**Calculated values of distance to the site's neighbours, change in volume per atom, substitution energy and density of states near the Fermi level for molybdenum-doped crystals**

The following table reports calculated distance to the site's neighbours, change in volume per atom, substitution energy and density of states near the Fermi level for 16 molybdenum-doped crystals, obtained with r2SCAN+rVV10 in the unnamed plane-wave code.

| crystal | crystal structure | defect | mean distance to neighbours (Å) | change in volume (%) | substitution energy (eV) | DOS within 0.4 eV of the Fermi level (states/eV per atom) |
|---|---|---|---|---|---|---|
| TiCr2 | cubic Laves | Mo-doped, cell of 24 atoms | 2.4761 | 1.665 | 0.086 | 0.61 |
| VRu | CsCl type | Mo-doped, cell of 32 atoms | 2.7417 | 1.029 | 0.976 | 1.23 |
| Nb2Ni | I4/mcm | Mo-doped, cell of 24 atoms | 2.9619 | -0.694 | 0.359 | 0.98 |
| Rh | fcc | Mo-doped, cell of 27 atoms | 2.6530 | 0.398 | -1.281 | 1.18 |
| Rh3W | P6_3/mmc | Mo-doped, cell of 24 atoms | 2.7009 | -0.049 | 0.074 | 0.69 |
| SnO | P4/nmm | Mo-doped, cell of 32 atoms | 2.0856 | -1.622 | 2.046 | 0.08 |
| RuO2 | P4_2/mnm | Mo-doped, cell of 24 atoms | 1.9339 | 1.282 | -2.618 | 0.61 |
| TiW2CN2 | P-6m2 | Mo-doped, cell of 24 atoms | 2.1688 | -0.078 | -0.044 | 0.23 |
| TiSe2 | CdI2 type | Mo-doped, cell of 27 atoms | 2.5793 | -0.256 | 2.608 | 0.29 |
| Ta2Nb2C3 | R3m | Mo-doped, cell of 28 atoms | 2.0915 | -0.704 | 0.909 | 0.35 |
| CrIr3 | Cu3Au type | Mo-doped, cell of 32 atoms | 2.6976 | 0.686 | -0.350 | 0.68 |
| Cr23C6 | Fm-3m | Mo-doped, cell of 29 atoms | 2.1577 | 1.767 | 0.588 | 0.77 |
| VO2 | P4_2/mnm | Mo-doped, cell of 24 atoms | 1.9258 | 2.785 | 1.434 | 0.38 |
| W2C | P-31m | Mo-doped, cell of 27 atoms | 2.1112 | -0.005 | -0.240 | 0.53 |
| V7Co | Im-3m | Mo-doped, cell of 32 atoms | 2.5547 | 0.578 | -0.252 | 1.17 |
| CrRh3 | Cu3Au type | Mo-doped, cell of 32 atoms | 2.6755 | 0.521 | -0.438 | 0.96 |

The distance to the site's neighbours and the density of states near the Fermi level are positively correlated: where the distance to the site's neighbours is larger, the density of states near the Fermi level is usually higher too. For Mo-doped TiW2CN2 and Mo-doped RuO2 the trend is reversed: Mo-doped TiW2CN2 has the larger distance to the site's neighbours of the two (2.1688 Å against 1.9339 Å), while its density of states near the Fermi level is lower (0.23 states/eV per atom against 0.61 states/eV per atom). The 3 crystals that contain oxygen have a mean density of states near the Fermi level of 0.36 states/eV per atom, compared with 0.74 states/eV per atom for the remaining crystals.

Each defect is neutral, and its energy is stated for atoms exchanged with the pure elements.